**Calculated ionisation energy, electron affinity and minimum direct gap of films with (11-20) faces**

The ionisation energy, electron affinity and minimum direct gap in this table belong to 10 films with (11-20) faces and result from calculations with PBE0@PBE in GPAW 26.7.0. The crystal structures were relaxed with PBEsol before these calculations.

```
crystal	crystal structure	film	ionisation energy (eV)	electron affinity (eV)	minimum direct gap (eV)
BaCaF4(11-20)	R-3m	10.3 Å	8.5	0.4	8.079
Al3GaO6(11-20)	R-3	4.8 Å	8.6	3.2	5.521
Li2TaNbO6(11-20)	R-3	7.7 Å	8.5	3.1	5.411
MgGeO3(11-20)	R-3	9.9 Å	8.7	3.6	5.132
CdS(11-20)	wurtzite	4.1 Å	7.2	3.2	4.026
MgZnSe2(11-20)	R3m	6.1 Å	6.9	2.9	3.970
LiGaS2(11-20)	P3m1	11.4 Å	7.0	3.5	3.450
Ga3AlN4(11-20)	P3m1	4.7 Å	6.8	3.3	3.428
MgZnO2(11-20)	R-3m	7.5 Å	6.5	3.2	3.344
CaPbTe2(11-20)	R-3m	6.8 Å	4.8	3.2	1.607
```

- Of all entries, BaCaF4(11-20) shows the largest minimum direct gap (8.079 eV) and CaPbTe2(11-20) the smallest (1.607 eV).
- As the ionisation energy rises, the minimum direct gap tends to rise too.
- The tendency breaks for MgGeO3(11-20) and BaCaF4(11-20). With 8.7 eV against 8.5 eV, the ionisation energy of MgGeO3(11-20) is higher, yet its minimum direct gap (5.132 eV) is smaller than that of BaCaF4(11-20) (8.079 eV).